Lattice parameter c and Fermi velocity of crystals of the NiAs type

Here I have collected lattice parameter c and Fermi velocity for 9 crystals of the NiAs type. All values were calculated with TM, using VASP 6.6.1.

| crystal | c (Å) | mean Fermi velocity (×10⁵ m/s) |
|---|---|---|
| TiSn | 6.90 | 2.8 |
| TiGe | 6.46 | 3.3 |
| TiSi | 8.28 | 5.1 |
| PtSb | 5.46 | 7.5 |
| AlSb | 6.25 | 8.5 |
| PtBi | 5.48 | 8.9 |
| PtSn | 5.44 | 10.0 |
| BP | 5.01 | 10.6 |
| AuSn | 5.53 | 11.5 |

Broadly, a higher Fermi velocity comes with a smaller lattice parameter c in this table, although the pattern is not strict. For AuSn and PtSb the order is different: AuSn has the higher Fermi velocity (11.5 ×10⁵ m/s versus 7.5 ×10⁵ m/s), while its lattice parameter c (5.53 Å) is larger than that of PtSb (5.46 Å). The series TiSi 8.28 Å, TiGe 6.46 Å, TiSn 6.90 Å shows no steady trend in the lattice parameter c down the group.